Table of net spin moment per atom and volume per atom: crystals that contain yttrium

This table collects 15 crystals that contain yttrium. Their net spin moment per atom and volume per atom were calculated with VASP at the PBE level.

```
crystal     structure  net moment per atom (μB)  volume per atom (Å³)
Y3Cr13B2       P6/mmm                       0.0                 13.90
YFe2C2           Fddd                       0.0                 11.22
YAl4Co           Cmcm                       0.0                 17.25
YVCo3Si        P6/mmm                       0.0                 14.05
YV6Sn6         P6/mmm                       0.0                 18.72
YMn4Al8        I4/mmm                       0.0                 15.10
YNi4As2      P4_2/mnm                       0.0                 14.14
YSc2Cr9          R-3m                       0.0                 14.83
YNi4B          P6/mmm                       0.0                 12.38
Y3FeB7           Cmcm                       0.0                 11.32
Y5GaFe2Co3       Cmcm                       0.3                 19.68
YFe2GeB          Cmcm                       0.4                 14.35
YCrO3            Pnma                       0.6                 11.16
YMn3Co           R-3m                       0.7                 16.15
Y2Fe17C3         R-3m                       1.6                 12.15
```

The volume per atom spans from 11.16 Å³ for YCrO3 up to 19.68 Å³ for Y5GaFe2Co3. For these crystals, volume per atom and net spin moment per atom vary largely independently of each other. Although YNi4B and Y2Fe17C3 match closely in volume per atom, at 12.38 Å³ and 12.15 Å³, they differ clearly in net spin moment per atom, at 0.0 μB and 1.6 μB. Averaged over the 4 crystals that contain cobalt, the volume per atom is 16.78 Å³. For the remaining crystals it is 13.57 Å³.